### Calculated Debye temperature and longitudinal speed of sound for crystals of space group C2/m

Below are 17 crystals of space group C2/m. For each, Debye temperature and longitudinal speed of sound were computed with PET-OMat-S in UPET.

| crystal | elastic Debye temperature (K) | longitudinal speed of sound (km/s) |
|---|---|---|
| Fe7Ni | 446.07 | 5.45 |
| Ir3RuSi8 | 322.78 | 5.51 |
| MgAlMo4 | 378.78 | 5.52 |
| AlIn2Cu3O6 | 432.57 | 5.94 |
| YSc2N3 | 739.95 | 8.54 |
| MgAs2O6 | 414.90 | 5.11 |
| TaFePb2O6 | 325.32 | 3.93 |
| Hf5NbN6 | 463.06 | 5.80 |
| NbAl6W | 508.81 | 6.52 |
| Sc4Al3N7 | 911.57 | 9.92 |
| Ni2Cu3 | 408.78 | 5.37 |
| TiTa2NbO8 | 506.37 | 6.65 |
| NiIr7 | 404.86 | 5.18 |
| Zr2Hf2CN3 | 544.12 | 6.53 |
| Y3In4N7 | 463.96 | 6.03 |
| Co4Ru | 460.18 | 5.46 |
| GeSn4PbTe6 | 187.97 | 3.16 |

Crystals with a higher Debye temperature tend to have a higher longitudinal speed of sound. MgAs2O6 and Ir3RuSi8 go against this. MgAs2O6 has the higher Debye temperature (414.90 K against 322.78 K) but the lower longitudinal speed of sound (5.11 km/s against 5.51 km/s). Fe7Ni and MgAlMo4 likewise go against the tendency. With 446.07 K, Fe7Ni has the higher Debye temperature of the two. MgAlMo4 has 378.78 K. Yet the longitudinal speed of sound of Fe7Ni, 5.45 km/s, is lower than that of MgAlMo4, 5.52 km/s. The 5 crystals that contain nitrogen have a mean longitudinal speed of sound of 7.36 km/s. The others average 5.32 km/s.